## Calculated change in volume per atom, substitution energy and distance to the site's neighbours: point defects in crystals that contain nitrogen

Here we have 7 point defects in crystals that contain nitrogen, and for each one the table lists the change in volume per atom, substitution energy and distance to the site's neighbours, all calculated with SevenNet-0 in SevenNet.

```
crystal     crystal structure                                                              defect  change in volume (%)  substitution energy (eV)  mean distance to neighbours (Å)
HfTiN2                 P4/mmm                                          Se-doped, cell of 32 atoms                   4.4                      3.77                             2.43
AlGaPN                   P3m1  As-doped, −1% biaxial strain in the (0001) plane, cell of 32 atoms                   0.7                      0.41                             2.40
Si3Ge3N8                 Imm2                                          Bi-doped, cell of 28 atoms                   5.2                      3.50                             2.11
Ta6C2N                   P312                                           O-doped, cell of 27 atoms                  −0.3                     −0.30                             2.24
Al3GaIn2N6                 Cm                                          Zr-doped, cell of 36 atoms                   0.1                     −2.97                             2.09
InN                  wurtzite                                           O-doped, cell of 36 atoms                   0.0                     −2.58                             2.25
Ti4CN3                  Pm-3m                                           S-doped, cell of 32 atoms                   3.5                      0.64                             2.29
```

On the whole, substitution energy and change in volume per atom go up together, in the sense that crystals whose substitution energy is higher mostly have a larger change in volume per atom. One exception is O-doped Ta6C2N against Zr-doped Al3GaIn2N6: O-doped Ta6C2N has the higher substitution energy (−0.30 eV against −2.97 eV), yet its change in volume per atom is smaller, −0.3 % against 0.1 %. The defects are neutral, and their energies are for atoms exchanged with the pure elements.